This table covers 15 point defects in crystals that contain germanium. It gives their maximum gap near the Fermi level and maximum atomic spin moment, calculated with LDA. The program was VASP 6.6.1.

<table>
<tr><th>crystal</th><th>crystal structure</th><th>defect</th><th>max. gap near the Fermi level (eV)</th><th>max. spin moment of an atom (μB)</th></tr>
<tr><td>Mg2SiGeO6</td><td>R3</td><td>Ga-doped, cell of 40 atoms</td><td>4.63</td><td>0.1</td></tr>
<tr><td>Zn2GeSnO6</td><td>R3</td><td>25% Li</td><td>2.39</td><td>0.1</td></tr>
<tr><td>Si3Ge3N8</td><td>P-6</td><td>N vacancy (next to 3 Ge), cell of 27 atoms</td><td>1.59</td><td>0.1</td></tr>
<tr><td>LuScTiGeO6</td><td>R3</td><td>Zr-doped, cell of 40 atoms</td><td>1.66</td><td>0.2</td></tr>
<tr><td>GeO2</td><td>P3_221</td><td>11.1% Al</td><td>3.38</td><td>0.2</td></tr>
<tr><td>Si2GeO6</td><td>C2</td><td>Sb-doped, cell of 36 atoms</td><td>2.52</td><td>0.2</td></tr>
<tr><td>Ge3N4</td><td>P31c</td><td>Si-doped, cell of 28 atoms</td><td>1.10</td><td>0.2</td></tr>
<tr><td>Si2GeN4</td><td>P2_1/m</td><td>S-doped, cell of 28 atoms</td><td>1.70</td><td>0.3</td></tr>
<tr><td>MgGeN2</td><td>Pna2_1</td><td>6.25% C</td><td>2.21</td><td>0.3</td></tr>
<tr><td>Si9Ge3N16</td><td>P1</td><td>C-doped, cell of 28 atoms</td><td>3.23</td><td>0.3</td></tr>
<tr><td>Si5GeN8</td><td>Pm</td><td>C-doped, cell of 42 atoms</td><td>2.82</td><td>0.3</td></tr>
<tr><td>SiGeN2O</td><td>Cc</td><td>N interstitial, cell of 31 atoms</td><td>1.80</td><td>0.4</td></tr>
<tr><td>Mg2TiGeO6</td><td>R3</td><td>Ge vacancy, cell of 39 atoms</td><td>2.91</td><td>0.5</td></tr>
<tr><td>GeSnO4</td><td>Cmmm</td><td>Ge vacancy, cell of 23 atoms</td><td>1.66</td><td>0.5</td></tr>
<tr><td>HfGeSn2O8</td><td>Cmm2</td><td>Sn vacancy (site 2 of 2), cell of 23 atoms</td><td>2.36</td><td>0.6</td></tr>
</table>

No consistent relation between the maximum gap near the Fermi level and the maximum atomic spin moment appears in this set. The largest maximum gap near the Fermi level belongs to Ga-doped Mg2SiGeO6, at 4.63 eV. The smallest maximum gap near the Fermi level belongs to Si-doped Ge3N4, at 1.10 eV.